Films with (11-20) faces: ionisation energy and minimum direct gap

Calculations with PBEsol in SIESTA 5.4.2 gave the ionisation energy and minimum direct gap shown here. The table contains 10 films with (11-20) faces. Before these calculations, all structures were relaxed with PBE.

```
crystal,crystal structure,film,ionisation energy (eV),minimum direct gap (eV)
BN(11-20),wurtzite,8.9 Å,6.699,4.17
MgTiO3(11-20),R-3,10.2 Å,6.680,2.84
Cs2PtI3Cl3(11-20),R3m,12.1 Å,5.737,1.11
GaAlN2(11-20),P3m1,7.9 Å,5.701,2.08
GaInSbP(11-20),R3m,6.4 Å,4.813,0.30
AlGaAsN(11-20),R3m,5.3 Å,4.803,0.51
GaInAsN(11-20),P3m1,7.4 Å,4.672,0.57
Ga5Sb3As2(11-20),R3m,8.5 Å,4.657,0.97
MgZnO2(11-20),R-3m,7.6 Å,4.620,0.76
SrCd2Sb2(11-20),P-3m1,7.2 Å,3.908,0.45
```

The minimum direct gap mostly rises with the ionisation energy. Crystals with a higher ionisation energy usually show a larger minimum direct gap. GaInSbP(11-20) and MgZnO2(11-20) go against this tendency. GaInSbP(11-20) has the higher ionisation energy of the two (4.813 eV against 4.620 eV). Yet its minimum direct gap is smaller (0.30 eV against 0.76 eV). The comparison of AlGaAsN(11-20) with Ga5Sb3As2(11-20) gives another counterexample. For ionisation energy, the values are 4.803 eV for AlGaAsN(11-20) and 4.657 eV for Ga5Sb3As2(11-20), so the ionisation energy of AlGaAsN(11-20) is higher. For minimum direct gap, the values are 0.51 eV for AlGaAsN(11-20) and 0.97 eV for Ga5Sb3As2(11-20), so the minimum direct gap of AlGaAsN(11-20) is smaller. For the 3 crystals that contain antimony, the minimum direct gap averages 0.57 eV. For all others it averages 1.72 eV.